**Crystals that contain cobalt: degree of spin polarisation near the Fermi level and maximum atomic spin moment**

Below are the degree of spin polarisation near the Fermi level and maximum atomic spin moment of 7 crystals that contain cobalt. Each value was computed with LDA in FLEUR MaX-R8.1. All calculations used structures previously relaxed with PBE.

```
crystal	structure	degree of spin polarisation (%)	max. spin moment of an atom (μB)
CaCoO2	P4/mmm	74.04	1.644
GaInCo2Cu2	P-6m2	40.59	0.929
CoNiMo	I4mm	16.75	0.616
Co3Ni2Pd5	Cmmm	77.66	1.917
Fe5Co3Ni2	Cmmm	72.75	2.670
CoNiRu	I4mm	4.68	0.849
FeCoNi	I4mm	69.11	2.472
```

Co3Ni2Pd5 has the highest degree of spin polarisation near the Fermi level in the table (77.66 %). The lowest degree of spin polarisation near the Fermi level is found for CoNiRu (4.68 %). Crystals with a higher degree of spin polarisation near the Fermi level tend to have a larger maximum atomic spin moment.

CaCoO2 and FeCoNi run against this tendency. Although the degree of spin polarisation near the Fermi level of CaCoO2 is higher, 74.04 % as against 69.11 %, its maximum atomic spin moment (1.644 μB) is smaller than that of FeCoNi (2.472 μB). CaCoO2 and Fe5Co3Ni2 have nearly the same degree of spin polarisation near the Fermi level (74.04 % and 72.75 %) but clearly different maximum atomic spin moments (1.644 μB and 2.670 μB).